Calculated mean nearest-neighbour distance and surface energy for films with (001) faces

For 12 films with (001) faces, the mean nearest-neighbour distance and surface energy were calculated with MACE-MPA-0 using MACE, and the results are collected in the table below.

\begin{tabular}{lrrrr}
\hline
crystal & crystal structure & film & mean nearest-neighbour distance (Å) & surface energy (J/m²) \\
\hline
TiSi2(001) & Fddd & 10.6 Å & 2.537 & 1.76 \\
SnO2(001) & rutile & 9.6 Å & 2.027 & 1.77 \\
CaSi(001) & Cmcm & 11.7 Å & 2.737 & 0.84 \\
Nb2MnSi6(001) & C222 & 13.1 Å & 2.529 & 1.97 \\
Mo(001) & bcc & 11.1 Å & 2.685 & 3.24 \\
Al2O3(001) & C2/m & 11.0 Å & 1.781 & 1.35 \\
TaNO(001) & C2/m & 6.4 Å & 1.933 & 1.01 \\
NbGaSi2(001) & P2\_1 & 10.0 Å & 2.487 & 0.86 \\
Ni3Cu2Sn2(001) & C2/m & 4.8 Å & 2.407 & 1.01 \\
CdSnO3(001) & Pnma & 11.0 Å & 2.117 & 1.08 \\
SiO2(001) & C2/c & 3.4 Å & 1.694 & 0.87 \\
GeO2(001) & Pa-3 & 4.8 Å & 1.769 & 0.97 \\
\hline
\end{tabular}

- In this table there is no clear relation between the surface energy and the mean nearest-neighbour distance.
- TiSi2(001) and SnO2(001) have nearly the same surface energy (1.76 J/m² and 1.77 J/m²), but clearly different values of mean nearest-neighbour distance: 2.537 Å and 2.027 Å.
- Of the crystals in the table, Mo(001) has the highest surface energy (3.24 J/m²) and CaSi(001) the lowest surface energy (0.84 J/m²).